### Elastic constant C11 and Debye temperature in a set of crystals with the half-Heusler structure

The following table holds calculated values. It gives the elastic constant C11 and Debye temperature for 8 crystals with the half-Heusler structure. The calculations used PBEsol in VASP 6.6.1.

| crystal | C11 (GPa) | elastic Debye temperature (K) |
|---|---|---|
| HfInAu | 188 | 257.57 |
| LaNiSb | 197 | 271.40 |
| TaRuAs | 284 | 321.79 |
| ZrCoP | 320 | 491.92 |
| AlCuGe | 100 | 192.10 |
| ZrCoAs | 300 | 444.76 |
| ZrCoSb | 293 | 403.20 |
| ZrCoBi | 261 | 320.98 |

Among these crystals, the Debye temperature is highest for ZrCoP (491.92 K). It is lowest for AlCuGe (192.10 K). Sorted by Debye temperature, the crystals stand in the same order as sorted by elastic constant C11. There is no exception.